The table below lists the minimum direct gap, electron affinity and ionisation energy of 8 films with (100) faces, calculated with r2SCAN in VASP. The crystal structures were relaxed with PBEsol before these calculations.

```
crystal,crystal structure,film,minimum direct gap (eV),electron affinity (eV),ionisation energy (eV)
Al3As2P(100),I-4m2,5.9 Å,0.8,5.115,5.660
Sc3AlN4(100),I4/mmm,6.6 Å,1.0,2.738,3.732
MgZnHg3Te5(100),Imm2,4.5 Å,1.8,3.574,5.379
Al4InAs2P3(100),Imm2,8.0 Å,1.9,4.201,5.642
WO3(100),P4/ncc,7.9 Å,2.0,6.939,8.936
Cs2SnBrCl5(100),I4mm,7.4 Å,3.1,4.270,7.351
GaPO4(100),I-4,4.9 Å,3.6,4.982,8.583
GeO2(100),P4_32_12,10.0 Å,3.7,5.009,8.749
```

Crystals with a higher ionisation energy mostly have a larger minimum direct gap as well. Al3As2P(100) and MgZnHg3Te5(100) go against this: Al3As2P(100) has an ionisation energy of 5.660 eV and MgZnHg3Te5(100) one of 5.379 eV, but the minimum direct gap is 0.8 eV for Al3As2P(100) and 1.8 eV for MgZnHg3Te5(100), so that of Al3As2P(100) is smaller. GeO2(100) has the largest minimum direct gap in the table, at 3.7 eV, and Al3As2P(100) the smallest, at 0.8 eV.